**Calculated values: elastic constant C44, mean nearest-neighbour distance and elastic constant C33 of crystals of space group R3m**

The following 9 crystals of space group R3m are shown with elastic constant C44, mean nearest-neighbour distance and elastic constant C33. The calculations used PET-OMat-S and were run in UPET. The mean atomic mass is fixed by the formula. It is not an output of the calculations.

```
crystal      C44 (GPa)  mean atomic mass (u)  mean nearest-neighbour distance (Å)  C33 (GPa)
ZrHf4CN4           165                    87                                 2.27      398.0
AlCoPt2             59                   119                                 2.55      346.5
InB4PN4              5                    25                                 1.68      251.8
Ga8SbAs2P5          38                    62                                 2.41      137.7
VInGeC              12                    63                                 2.09      116.8
Al4GaSb2As3         29                    65                                 2.52      115.4
Al2In3SbAs4         24                    82                                 2.60      100.0
Cd5Hg2TeS6          14                    92                                 2.59       81.6
K4ZnSeC              8                    45                                 2.70       38.0
```

Crystals with a higher mean atomic mass mostly have a higher elastic constant C44 too. Not every pair fits. For Cd5Hg2TeS6 the mean atomic mass is 92 u, for Ga8SbAs2P5 it is 62 u, so Cd5Hg2TeS6 has the higher mean atomic mass. Its elastic constant C44, 14 GPa, is still lower than that of Ga8SbAs2P5, 38 GPa.

Calculations of this kind do not show whether all of these crystals can be made. Some exist only on paper.